### Table of Young's modulus, longitudinal speed of sound and Poisson's ratio: crystals of space group Pm-3m

The table below lists the Young's modulus, longitudinal speed of sound and Poisson's ratio of 13 crystals of space group Pm-3m, as calculated with SevenNet-l3i5 in SevenNet.

| crystal | Young's modulus (GPa) | longitudinal speed of sound (km/s) | Poisson's ratio |
|---|---|---|---|
| Zr3InN4 | 255.74 | 7.1 | 0.323 |
| AlFe3C | 218.31 | 6.9 | 0.318 |
| VMn3N | 260.77 | 6.3 | 0.216 |
| Hf3TiN4 | 325.24 | 6.1 | 0.301 |
| Hf3InN4 | 267.64 | 5.8 | 0.338 |
| Ca3MgO | 49.73 | 5.3 | 0.232 |
| YTi3N | 59.17 | 5.0 | 0.395 |
| Ca3PbO | 84.28 | 4.6 | 0.269 |
| MgZn3Se4 | 82.50 | 4.4 | 0.299 |
| CeIr3B | 106.12 | 4.0 | 0.410 |
| Sr3PbO | 49.30 | 3.2 | 0.249 |
| Sn3PbTe4 | 55.26 | 3.2 | 0.261 |
| Ba3PbO | 41.46 | 3.1 | 0.318 |

The Poisson's ratio and the Young's modulus of these crystals do not appear to be related in any clear way. Among the crystals listed, 4 contain oxygen. Their Poisson's ratio averages 0.267, compared with 0.318 for the others. Of all the crystals listed, CeIr3B has the highest Poisson's ratio (0.410) and VMn3N the lowest (0.216).